Below are the minimum optical phonon frequency and density of 10 crystals of space group P6/mmm. All values were calculated with r2SCAN, using the unnamed code.

```
crystal   min. optical phonon at Γ (cm⁻¹)  density (g/cm³)
ThPd2H2                             58.82           10.939
ThCu2                              119.30           10.371
Cd2Bi                              -37.74            9.104
Ni6MoSi6                           -55.29            6.805
KBi4IO6                            -63.39            5.885
Mg2Bi                             -116.65            5.502
BaGa2                               80.27            5.310
KAs4IO6                             41.40            4.138
MgB2                               343.17            2.662
LiMgC12                             95.08            2.425
```

In the table, MgB2 has the highest minimum optical phonon frequency, at 343.17 cm⁻¹, and Mg2Bi has the lowest minimum optical phonon frequency, at -116.65 cm⁻¹. No clear connection between the density and the minimum optical phonon frequency can be seen here. Mean minimum optical phonon frequency: -72.59 cm⁻¹ for the 3 crystals that contain bismuth, 97.54 cm⁻¹ for the rest.

Negative values in the phonon table are to be read as imaginary frequencies. They indicate that this form of the structure is not stable.